Given below are surface energy and mean nearest-neighbour distance of 13 films that contain nickel, as calculated with SevenNet-0 using SevenNet.

| crystal | crystal structure | film | surface energy (J/m²) | mean nearest-neighbour distance (Å) |
|---|---|---|---|---|
| Al2CoNi2(010) | Imm2 | 3.5 Å | 2.04 | 2.41 |
| CoNiCu(11-20) | P3m1 | 5.0 Å | 1.95 | 2.39 |
| NiCu(110) | P4/mmm | 7.1 Å | 1.70 | 2.46 |
| NiSi(100) | Pnma | 15.3 Å | 1.68 | 2.30 |
| Ni3Pt(100) | C2/m | 12.7 Å | 1.67 | 2.50 |
| Fe5Ni(010) | Cmmm | 3.9 Å | 1.47 | 2.32 |
| Al2NiCu2Ag(110) | P4mm | 6.4 Å | 1.11 | 2.50 |
| Co2NiSi6(100) | Immm | 7.6 Å | 1.03 | 2.29 |
| NiPtSiGe(100) | Pmn2_1 | 5.3 Å | 1.02 | 2.35 |
| InNi2Sb(100) | Pmn2_1 | 7.7 Å | 0.81 | 2.53 |
| RbFeNiAs2(100) | I-4m2 | 5.7 Å | 0.75 | 2.48 |
| CaNiGe(100) | P4/nmm | 12.4 Å | 0.73 | 2.56 |
| NiSe(11-20) | R3m | 9.8 Å | 0.27 | 2.34 |

Of all entries, Al2CoNi2(010) has the highest surface energy (2.04 J/m²) and NiSe(11-20) the lowest (0.27 J/m²). The mean nearest-neighbour distance and the surface energy vary independently of each other in this set, as far as can be seen. With almost equal mean nearest-neighbour distance, 2.35 Å for NiPtSiGe(100) and 2.34 Å for NiSe(11-20), the two still differ clearly in surface energy (1.02 J/m² and 0.27 J/m²).